Using SevenNet with SevenNet-l3i5, we calculated the elastic constants C44 of 9 crystals of space group R-3 that contain oxygen. The table summarizes the values. The mean atomic mass in the table is not a result of the calculations. It follows directly from the formula.

| crystal | mean atomic mass (u) | C44 (GPa) |
|---|---|---|
| MgRuO3 | 34.7 | 64 |
| ScAlO3 | 24.0 | 95 |
| Mg6WTeO12 | 32.5 | 68 |
| La2MgSiO6 | 42.6 | 49 |
| HfZnO3 | 58.4 | 4 |
| Al3GaO6 | 24.7 | 77 |
| La2TiPbO6 | 62.9 | 31 |
| GaIn3O6 | 51.0 | 46 |
| LiBiO3 | 52.8 | 5 |

In most cases, a higher mean atomic mass goes together with a lower elastic constant C44. Compare La2TiPbO6 and HfZnO3: the mean atomic mass is higher for La2TiPbO6 (62.9 u as opposed to 58.4 u), yet the elastic constant C44 of La2TiPbO6 is higher, at 31 GPa against 4 GPa. At the upper end of the elastic constant C44 values is ScAlO3, with 95 GPa. At the lower end is HfZnO3, with 4 GPa.